Calculated elastic constant C12, minimum optical phonon frequency and elastic constant C44 for crystals of space group R3

The table below lists the elastic constant C12, minimum optical phonon frequency and elastic constant C44 of 13 crystals of space group R3. All values were calculated with MACE-MPA-0+D3(BJ) in MACE 0.3.16.

```
crystal,C12 (GPa),min. optical phonon at Γ (cm⁻¹),C44 (GPa)
Li2TaSbO6,84.29,111.76,21
ScBi3O6,123.26,79.10,33
LaSc2BiO6,124.24,93.28,61
MgZnSn2O6,134.20,123.08,52
Ga2InBiO6,138.79,115.24,57
MgZnGe2O6,141.46,135.15,56
ScGaIn2O6,141.73,131.60,68
Zn2SiSnO6,143.02,117.62,15
HfZn2GeO6,143.18,113.75,28
LaAl2GaO6,144.01,120.90,67
MgZnSi2O6,151.00,150.48,67
TiZn2GeO6,153.48,131.82,31
LuScAl2O6,167.39,135.39,103
```

Looking at the minimum optical phonon frequency, the two ends of the range are MgZnSi2O6 with 150.48 cm⁻¹ and ScBi3O6 with 79.10 cm⁻¹. As a rough trend, the elastic constant C12 is higher for crystals whose minimum optical phonon frequency is higher. An exception is MgZnSn2O6: its minimum optical phonon frequency is higher than that of HfZn2GeO6 (123.08 cm⁻¹ against 113.75 cm⁻¹), yet its elastic constant C12 is lower (134.20 GPa against 143.18 GPa). Although the minimum optical phonon frequency of Li2TaSbO6 (111.76 cm⁻¹) is almost equal to that of HfZn2GeO6 (113.75 cm⁻¹), the elastic constant C12 differs clearly: 84.29 GPa against 143.18 GPa. Calculations of this kind say nothing about whether all of these crystals can be made, and a few of them are known only on paper.